Surface energy, work function and density of states near the Fermi level of films with (11-20) faces that contain ruthenium

Calculations with PBE in VASP provide the surface energy, work function and density of states near the Fermi level of 16 films with (11-20) faces that contain ruthenium, which are given in the table below.

```
crystal            crystal structure    film  surface energy (J/m²)  work function (eV)  DOS within 0.2 eV of the Fermi level (states/eV per atom)
NiRu(11-20)                     R-3m   7.9 Å                    2.5                 4.5                                                      1.872
RhRu(11-20)                     R-3m   6.7 Å                    2.6                 4.4                                                      1.591
IrRu(11-20)                  WC type   8.2 Å                    3.3                 4.7                                                      1.589
Ru(11-20)                        hcp   8.2 Å                    3.4                 4.4                                                      1.511
CuRu3(11-20)                   P-6m2   5.4 Å                    2.8                 4.4                                                      1.403
RuMo(11-20)                  WC type   5.5 Å                    2.6                 4.3                                                      1.185
Ru2N(11-20)                     R-3m   6.9 Å                    1.1                 5.6                                                      1.103
AgRu(11-20)                  WC type   6.7 Å                    1.2                 4.3                                                      1.069
Ni2Ru2SiGe(11-20)               P3m1   8.2 Å                    1.5                 4.8                                                      0.903
LuRuS2(11-20)                   R-3m   7.7 Å                    0.7                 3.9                                                      0.690
RuBiO3(11-20)                    R3c  11.6 Å                    0.8                 4.7                                                      0.654
CoNiRuGe6(11-20)                P3m1   8.1 Å                    0.9                 4.6                                                      0.630
IrRuSi4(11-20)                  R-3m   4.0 Å                    1.2                 4.7                                                      0.624
MgRuN2(11-20)                    R3m   6.5 Å                    0.6                 3.9                                                      0.489
Al4CuRu(11-20)                  R-3m   8.2 Å                    1.3                 4.4                                                      0.481
PdRuSi4(11-20)                  R-3m   8.1 Å                    1.1                 4.6                                                      0.426
```

The surface energy ranges from 0.6 J/m² for MgRuN2(11-20) to 3.4 J/m² for Ru(11-20). On the whole, the crystals with the higher surface energy are also those with the higher density of states near the Fermi level. Compare Al4CuRu(11-20) with LuRuS2(11-20). The surface energy is higher for Al4CuRu(11-20) (1.3 J/m², against 0.7 J/m²), while the density of states near the Fermi level of Al4CuRu(11-20) is lower (0.481 states/eV per atom, against 0.690 states/eV per atom). The tendency is also not followed by Ru(11-20) and NiRu(11-20). In this pair it is Ru(11-20) that has the higher surface energy, at 3.4 J/m² compared with 2.5 J/m² for NiRu(11-20). Its density of states near the Fermi level, however, is lower, amounting to 1.511 states/eV per atom as against 1.872 states/eV per atom.